Below are PBEsol values of volume per atom and density for 12 crystals that contain zirconium, obtained with GPAW. The mean atomic mass is not a calculated result but follows from the formula. Whether every one of these crystals can be made is not shown by these calculations. Some exist only on paper.

\begin{tabular}{lrrr}
\hline
crystal & mean atomic mass (u) & volume per atom (Å³) & density (g/cm³) \\
\hline
Zr10ZnCdPb6 (P-31m) & 129.6 & 21.619 & 9.956 \\
ZrSnPb2Se6 (Cm) & 109.8 & 31.138 & 5.856 \\
ZrGa2Fe2 (I4/mmm) & 68.5 & 14.905 & 7.628 \\
ZrTiCu2 (P4mm) & 66.5 & 15.423 & 7.165 \\
ZrV2SnH2 (Pmm2) & 52.3 & 12.000 & 7.238 \\
ZrTiCo2Si4 (Pm) & 46.2 & 13.322 & 5.754 \\
ZrHfH4 (R-3m) & 45.6 & 8.756 & 8.653 \\
ZrNF (P4\_2/mmc) & 41.4 & 11.345 & 6.061 \\
KScZr2O6 (Amm2) & 36.2 & 13.844 & 4.348 \\
ZrTi3V2N6 (Pmm2) & 35.1 & 9.508 & 6.124 \\
ZrTiO4 (I4\_1/a) & 33.8 & 10.578 & 5.314 \\
ZrSi2N4 (R3m) & 29.1 & 10.308 & 4.682 \\
\hline
\end{tabular}

- Where the volume per atom is larger, the mean atomic mass is usually higher too.
- Counter to this, the mean atomic mass of ZrTiO4 (33.8 u) is lower than that of ZrHfH4 (45.6 u), although ZrTiO4 has the larger volume per atom (10.578 Å³ against 8.756 Å³).
- The volume per atom is largest for ZrSnPb2Se6, at 31.138 Å³, and smallest for ZrHfH4, at 8.756 Å³.